Calculations with PBEsol, performed in VASP 6.6.1, provide the lattice parameter a and formation energy of the 11 crystals of space group P-4m2 that contain selenium tabulated below.

| crystal | a (Å) | formation energy (eV/atom) |
|---|---|---|
| YNbSe4 | 4.56 | -0.918 |
| LuTaSe4 | 4.53 | -0.861 |
| Cd2SeO | 4.12 | -0.735 |
| Al3CuP2Se2 | 3.89 | -0.584 |
| MgCu2Se2 | 4.29 | -0.453 |
| GaIn2Cu3Se6 | 4.04 | -0.416 |
| InCuSe2 | 4.10 | -0.408 |
| ZnPbSe2 | 4.22 | -0.387 |
| ZnSnSe2 | 4.16 | -0.310 |
| CdSnSe2 | 4.45 | -0.296 |
| In3AuAs2Se2 | 4.29 | -0.217 |

The crystals In3AuAs2Se2 and YNbSe4 mark the two ends of the range in formation energy, with -0.217 eV/atom and -0.918 eV/atom, respectively. Knowledge of the lattice parameter a of a crystal in this table gives little indication of its formation energy. For the rest of the table the mean formation energy is -0.568 eV/atom, whereas for the 3 crystals that contain indium it is -0.347 eV/atom.